### Results for crystals of space group Pm: mean nearest-neighbour distance and minimum direct gap

The table lists mean nearest-neighbour distance and minimum direct gap for 14 crystals of space group Pm. All values were calculated with PBEsol in VASP.

<table>
<tr><th>crystal</th><th>mean nearest-neighbour distance (Å)</th><th>minimum direct gap (eV)</th></tr>
<tr><td>B8PN7</td><td>1.5807</td><td>0.3</td></tr>
<tr><td>Pb2SeSO6</td><td>1.8129</td><td>2.9</td></tr>
<tr><td>SiGePbN4</td><td>1.8719</td><td>0.5</td></tr>
<tr><td>HfSiSn2O8</td><td>1.9423</td><td>1.9</td></tr>
<tr><td>Ca2TeSeO6</td><td>1.9431</td><td>1.9</td></tr>
<tr><td>Mg4ClF7</td><td>2.0372</td><td>4.3</td></tr>
<tr><td>Lu3AlO6</td><td>2.0393</td><td>2.0</td></tr>
<tr><td>AlGa2BAs4</td><td>2.2692</td><td>0.2</td></tr>
<tr><td>Si3Ge</td><td>2.3590</td><td>0.5</td></tr>
<tr><td>Al7GaP8</td><td>2.3637</td><td>1.7</td></tr>
<tr><td>AlGaSbP</td><td>2.4284</td><td>0.4</td></tr>
<tr><td>Cd6HgPbSe8</td><td>2.6529</td><td>0.7</td></tr>
<tr><td>Rb2Y2S3O</td><td>2.6559</td><td>2.1</td></tr>
<tr><td>Pb4Te3S</td><td>3.0536</td><td>0.4</td></tr>
</table>

The mean nearest-neighbour distance ranges from 1.5807 Å for B8PN7 to 3.0536 Å for Pb4Te3S. For these crystals, the minimum direct gap and the mean nearest-neighbour distance appear unrelated.